**Point defects in crystals that contain carbon: distance to the site's neighbours and change in volume per atom**

Calculated with PET-MAD-S 1.6 in UPET 0.3.1, the distance to the site's neighbours and change in volume per atom of 14 point defects in crystals that contain carbon are collected in the table below.

| crystal | crystal structure | defect | mean distance to neighbours (Å) | change in volume (%) |
|---|---|---|---|---|
| Hf2TiC3 | I4/mmm | N-doped, cell of 30 atoms | 2.292 | -0.493 |
| Hf2Al4C5 | R-3m | B-doped, cell of 33 atoms | 2.052 | 1.155 |
| HfNb2CN2 | P-3m1 | 25% Zr | 2.334 | 1.653 |
| GePb4C3 | P-4m2 | 8.33% B | 2.342 | 0.237 |
| Nb2AlMo2C3 | P6_3/mmc | 6.25% W | 2.088 | -0.069 |
| HfTa4C5 | C2/m | B-doped, cell of 30 atoms | 2.235 | 0.422 |
| Nb2Si3C5 | Imm2 | 4% B | 2.049 | 0.721 |
| ZrNbCN | R3m | 25% B | 2.270 | 0.991 |
| Zr2HfCN2 | P-3m1 | B-doped, cell of 24 atoms | 2.322 | 1.095 |
| HfTi2CN2 | Imm2 | Nb-doped, cell of 30 atoms | 2.229 | 0.689 |
| Ca2Y2As2C | P-6m2 | N-doped, cell of 28 atoms | 2.459 | -1.035 |
| HfNbC2 | P4/mmm | Zr-doped, cell of 32 atoms | 2.288 | 0.337 |
| Nb3W3C5 | Cm | 20% B | 2.217 | 1.286 |
| CrMoCN | P-6m2 | Si-doped, cell of 32 atoms | 2.292 | 2.817 |

Between the change in volume per atom and the distance to the site's neighbours, no clear relation can be seen in these results. Of all entries, Si-doped CrMoCN shows the largest change in volume per atom and N-doped Ca2Y2As2C the smallest, with 2.817 % and -1.035 % respectively.